## Values of surface energy, density of states near the Fermi level and work function for films that contain tin

Each of the 17 films that contain tin below is given with its surface energy, density of states near the Fermi level and work function. These were calculated with r2SCAN in VASP 6.6.1.

| crystal | crystal structure | film | surface energy (J/m²) | DOS within 0.2 eV of the Fermi level (states/eV per atom) | work function (eV) |
|---|---|---|---|---|---|
| Ti3Sn(10-11) | P6_3/mmc | 6.9 Å | 1.98 | 1.318 | 3.5 |
| CaRu4Sn6(001) | I-42m | 14.7 Å | 1.48 | 0.679 | 4.7 |
| Ni3Sn3Bi(010) | Cm | 6.1 Å | 1.01 | 0.600 | 4.4 |
| NiAg2Sn(100) | P4/nmm | 6.3 Å | 1.04 | 0.595 | 4.5 |
| CoCuSn2(10-10) | P-3m1 | 6.9 Å | 1.12 | 0.592 | 4.4 |
| Ni3Sn4(110) | C2/m | 11.4 Å | 1.17 | 0.581 | 4.5 |
| RhSn(001) | P2_13 | 5.1 Å | 1.05 | 0.491 | 4.4 |
| Ge3Sn2C(11-20) | P3m1 | 5.9 Å | 0.64 | 0.442 | 4.6 |
| Ag2Pd3Sn(010) | C2/m | 6.2 Å | 1.19 | 0.438 | 4.5 |
| AuSn(110) | CsCl type | 9.9 Å | 0.39 | 0.426 | 4.3 |
| Mg2Cu2SnSb(100) | Pmn2_1 | 8.7 Å | 0.95 | 0.361 | 4.3 |
| Si4SnC(100) | Imm2 | 5.4 Å | 1.01 | 0.328 | 5.1 |
| SrSnP(100) | P4/nmm | 8.6 Å | 0.75 | 0.325 | 3.3 |
| AuSnSb(001) | P2_13 | 10.0 Å | 0.44 | 0.308 | 4.4 |
| RuSn2(100) | I4/mcm | 6.4 Å | 0.94 | 0.305 | 4.1 |
| InAgSn(11-20) | P3m1 | 6.9 Å | 0.41 | 0.305 | 4.1 |
| SnC(11-20) | R-3m | 7.1 Å | 0.48 | 0.158 | 4.1 |

At 1.318 states/eV per atom, the density of states near the Fermi level of Ti3Sn(10-11) is the highest here. The density of states near the Fermi level of SnC(11-20), 0.158 states/eV per atom, is the lowest. The surface energy and the density of states near the Fermi level tend to go together. A higher surface energy usually comes with a higher density of states near the Fermi level. One exception is Ag2Pd3Sn(010) against Ni3Sn3Bi(010). Ag2Pd3Sn(010) has the higher surface energy (1.19 J/m² against 1.01 J/m²), but its density of states near the Fermi level is lower: 0.438 states/eV per atom against 0.600 states/eV per atom.